The table lists Fermi velocity and density of states near the Fermi level for 13 crystals of space group I4/mmm, calculated with PW91 in FLEUR. The calculations used structures previously relaxed with PBEsol. The mean atomic mass derives from the composition alone and was not part of the calculations.

```
crystal  mean Fermi velocity (×10⁵ m/s)  DOS within 0.2 eV of the Fermi level (states/eV per atom)  mean atomic mass (u)
InCo2Ni                            2.26                                                       1.28                    73
TaGa2Ni                            2.29                                                       1.14                    95
Co2NiCu                            2.71                                                       1.12                    60
CrNi3                              2.51                                                       0.93                    57
TaAl2Ni                            2.67                                                       0.82                    73
VPd3                               2.98                                                       0.82                    93
TiAu2                              2.27                                                       0.56                   147
W2Mo                               7.33                                                       0.52                   155
TaNi3                              4.44                                                       0.37                    89
TaW2                               8.30                                                       0.36                   183
MgAg3                             12.92                                                       0.28                    87
Pt2Si                             10.63                                                       0.25                   139
TaAl3                              3.46                                                       0.15                    65
```

A higher density of states near the Fermi level mostly goes with a lower Fermi velocity in this set. An exception is Co2NiCu: its density of states near the Fermi level is higher than that of TiAu2 (1.12 states/eV per atom against 0.56 states/eV per atom), but its Fermi velocity is higher (2.71 ×10⁵ m/s against 2.27 ×10⁵ m/s).